Calculated band gaps for crystals of space group Pnma

The table lists band gaps for 12 crystals of space group Pnma, calculated at the WC level with Quantum ESPRESSO. The geometries were relaxed with PBEsol prior to these calculations. The formula alone fixes the mean atomic mass, so this column is not a computed result.

```
crystal  band gap (eV)  mean atomic mass (u)
LiMnPO4          2.060                    22
VO2              0.000                    28
NaSbO3           1.457                    39
MnP              0.000                    43
LiHgPO4          1.501                    43
FeCo2B           0.000                    46
NaTaO3           2.685                    50
CoAs             0.000                    67
SnS              0.568                    75
PbCl2            3.691                    93
PtSi             0.000                   112
PbI2             2.134                   154
```

Knowing the band gap of a crystal here says little about its mean atomic mass.